## Computed Young's modulus and Debye temperature for crystals that contain strontium

This section records the Young's modulus and Debye temperature calculated for 15 crystals that contain strontium. All values came from PET-OMat-S calculations carried out in UPET.

```
crystal,Young's modulus (GPa),elastic Debye temperature (K)
SrCa (Pmma),15,147.73
SrCa2As2 (P-3m1),52,259.41
Sr3Te2Se (P-6m2),49,205.89
SrLi2Si2 (I4/mmm),70,412.34
Ba3Sr3V2N6 (P-6),43,228.79
SrAg2S2 (P-3m1),59,239.58
SrAlSn (P-6m2),67,265.89
Ba3SrSi8 (R32),66,287.35
SrIrAs (P6_3/mmc),71,208.13
K5Sr2Bi3 (I4/mmm),21,140.38
Sr4AlGa3Si4H4 (P3m1),100,408.70
SrCaH4 (Pmn2_1),72,459.43
Sr2PCl (R-3m),44,244.58
SrPt2O6 (P-31m),91,296.31
Ba3SrPb4 (Cm),31,129.84
```

- The highest Debye temperature in the table was that of SrCaH4 (459.43 K), and the lowest was that of Ba3SrPb4 (129.84 K).
- The Debye temperature and the Young's modulus generally rose together: a higher Debye temperature mostly went with a higher Young's modulus.
- This tendency did not hold for SrCa2As2 and SrIrAs. Although SrCa2As2 had the higher Debye temperature (259.41 K against 208.13 K), its Young's modulus of 52 GPa was lower than the 71 GPa of SrIrAs.
- For the 3 crystals in the table that contain silicon, the Debye temperature averaged 369.46 K. The remaining crystals averaged 235.50 K.